**Table of maximum atomic spin moment, density of states near the Fermi level and degree of spin polarisation near the Fermi level for crystals of space group Pm that contain boron**

The table below lists the maximum atomic spin moment, density of states near the Fermi level and degree of spin polarisation near the Fermi level of 6 crystals of space group Pm that contain boron, all calculated with PBEsol in Quantum ESPRESSO 7.5.

```
crystal    max. spin moment of an atom (μB)  DOS within 0.2 eV of the Fermi level (states/eV per atom)  degree of spin polarisation (%)
MnCrB7C                               0.460                                                      0.288                                2
MnCo2NiB4                             0.878                                                      0.426                               24
Fe2NiPtB4                             0.403                                                      0.356                               30
Fe2CoNiB4                             0.707                                                      0.533                               61
Fe3NiB4                               0.895                                                      0.588                               66
Fe3CoB4                               1.187                                                      0.699                               74
```

The density of states near the Fermi level spans the range from 0.288 states/eV per atom for MnCrB7C to 0.699 states/eV per atom for Fe3CoB4. Most crystals with a higher density of states near the Fermi level also show a higher degree of spin polarisation near the Fermi level, but this holds as a tendency rather than a rule. The tendency does not hold for MnCo2NiB4 and Fe2NiPtB4. The density of states near the Fermi level of MnCo2NiB4 is higher, 0.426 states/eV per atom compared with 0.356 states/eV per atom, but its degree of spin polarisation near the Fermi level, 24 %, is lower than that of Fe2NiPtB4, 30 %.